Computed band gap and volume per atom of crystals of space group Cm that contain oxygen

The table below lists the band gap and volume per atom of 6 crystals of space group Cm that contain oxygen, all calculated with LDA in VASP 6.6.1.

```
crystal     band gap (eV)  volume per atom (Å³)
In2Cd3SiO8          0.147                12.668
HfTi2WO8            0.000                12.424
Ti2WMoO8            0.000                11.810
Ga2Cd3SiO8          0.766                11.423
MgVPO6              2.118                11.192
Al2Cd3SiO8          1.067                10.954
```

The largest volume per atom in the table belongs to In2Cd3SiO8, at 12.668 Å³, and the smallest to Al2Cd3SiO8, at 10.954 Å³. There is an inverse tendency here: a larger volume per atom usually comes with a smaller band gap. One exception is In2Cd3SiO8 compared with Ti2WMoO8. Although the volume per atom of In2Cd3SiO8 is larger, at 12.668 Å³ against 11.810 Å³, its band gap of 0.147 eV is larger than the 0.000 eV of Ti2WMoO8. Consider the series Al2Cd3SiO8 10.954 Å³, Ga2Cd3SiO8 11.423 Å³, In2Cd3SiO8 12.668 Å³. Only one element changes, moving down its group, and each step brings a larger value of the volume per atom. Whether all of these crystals can be made is not something such calculations reveal. Some of them exist only on paper.